We calculated Young's modulus, bulk modulus and transverse speed of sound for 11 crystals that contain arsenic. The method was MACE-MPA-0, and the program was MACE.

```
crystal      structure  Young's modulus (GPa)  bulk modulus (GPa)  transverse speed of sound (km/s)
Si2AsP3O14          P1                  233.8                 148                               5.1
B4As3P           P-43m                  215.8                 174                               4.2
Al4B4As3P5        P3m1                  105.2                  96                               3.5
TaNbAs4           P2/m                  201.2                 143                               3.0
AlGa2SbAs2        P3m1                   69.5                  55                               2.4
CuGeAsS            R3m                   68.7                  61                               2.3
ZnSiSbAs    I2_12_12_1                   64.0                  60                               2.3
Al3Sb2As          Cmcm                   53.7                  57                               2.0
Rb5Sr2As3       I4/mmm                   24.7                  17                               1.7
Cd3As2            Ia-3                   32.9                  44                               1.4
BiSb6As            R3m                   33.3                  33                               1.4
```

The Young's modulus and the transverse speed of sound tend to rise together. The tendency does not hold for BiSb6As and Rb5Sr2As3. BiSb6As has a higher Young's modulus (33.3 GPa vs. 24.7 GPa). Its transverse speed of sound is nonetheless lower (1.4 km/s vs. 1.7 km/s).